Table of band gaps for crystals that contain arsenic

For 10 crystals that contain arsenic I computed the band gaps using LDA as implemented in GPAW. The values are collected below. The crystal structures were relaxed beforehand with PBEsol, not with the method used here. I did not calculate the mean atomic mass. It comes from the chemical formula alone.

| crystal | structure | band gap (eV) | mean atomic mass (u) |
|---|---|---|---|
| CuAsS2 | P-4m2 | 0.00 | 50.6 |
| GaInAs2 | R3m | 0.00 | 83.6 |
| ZrHfAs4 | Pmn2_1 | 0.00 | 94.9 |
| MnRuAs | P-62m | 0.00 | 77.0 |
| PtAs2 | Pa-3 | 0.16 | 115.0 |
| Tl3AsSe3 | R3m | 0.25 | 132.1 |
| Ga3As2P | P3m1 | 0.63 | 65.0 |
| IrAs2 | P2_1/c | 0.85 | 114.0 |
| Tl2SnAs2S6 | P-3 | 0.86 | 79.1 |
| CaMg2As2 | P-3m1 | 1.18 | 47.7 |

I see no clear relation between the band gap and the mean atomic mass in this table.